Defect formation energy, density of states near the Fermi level and outward shift of the neighbours of titanium vacancies

The following table gives the defect formation energy, density of states near the Fermi level and outward shift of the neighbours for 12 titanium vacancies. Every entry is the result of an r2SCAN calculation performed with the unnamed plane-wave code.

```
crystal	crystal structure	defect	defect formation energy (eV)	DOS within 0.4 eV of the Fermi level (states/eV per atom)	mean outward shift of neighbours (Å)
Ti8C5	R-3m	Ti vacancy (3-fold site), cell of 25 atoms	4.61	0.567	0.1
TiTaNb2C4	P4mm	Ti vacancy, cell of 31 atoms	5.99	0.268	0.1
TiAlPt2	P4/mmm	Ti vacancy, −1% biaxial strain in the (001) plane, cell of 47 atoms	1.71	0.569	0.0
TiCoSi	P-62m	Ti vacancy, cell of 26 atoms	3.27	0.628	0.0
ZrHfTi4N6	C2/m	Ti vacancy (site 1 of 2), cell of 23 atoms	3.25	0.335	0.1
Hf2Ti2NbN5	R3m	Ti vacancy (site 2 of 2), cell of 39 atoms	2.49	0.344	0.1
Ti3CN2	C2/m	Ti vacancy (site 2 of 4), cell of 35 atoms	4.72	0.283	0.1
Ti4Ni3IrSi4	Pm	Ti vacancy (next to 2 Ir, 4 Ni and 5 Si), cell of 23 atoms	3.82	0.652	0.0
TiPdSi2	Pmc2_1	Ti vacancy, cell of 31 atoms	1.63	0.423	-0.1
Ti4HgPbC2	P-6m2	Ti vacancy (site 1 of 2), cell of 31 atoms	3.83	0.486	0.1
Ti5Ge3N	P6_3/mcm	Ti vacancy (8-fold site), cell of 35 atoms	2.30	0.590	-0.1
Ti2AlC	P6_3/mmc	Ti vacancy, cell of 31 atoms	5.83	0.504	0.1
```

On the whole, crystals with a higher defect formation energy also have a larger outward shift of the neighbours, although the rule is not without exceptions. I note an exception in the Ti vacancy in Ti4Ni3IrSi4 and the Ti vacancy in Hf2Ti2NbN5. Although the Ti vacancy in Ti4Ni3IrSi4 has a higher defect formation energy (3.82 eV) than the Ti vacancy in Hf2Ti2NbN5 (2.49 eV), its outward shift of the neighbours of 0.0 Å is smaller than the 0.1 Å found for the Ti vacancy in Hf2Ti2NbN5.

The highest defect formation energy in the table belongs to the Ti vacancy in TiTaNb2C4 and the lowest to the Ti vacancy in TiPdSi2. I find the Ti vacancy in Ti4Ni3IrSi4 and the Ti vacancy in Ti4HgPbC2 almost equal in defect formation energy (3.82 eV and 3.83 eV), yet far apart in outward shift of the neighbours (0.0 Å and 0.1 Å). The mean defect formation energy is 5.00 eV for the 5 crystals that contain carbon and 2.64 eV for all the others.

The defect energies here assume that any atom added or removed is exchanged with its pure element. The defects themselves are neutral.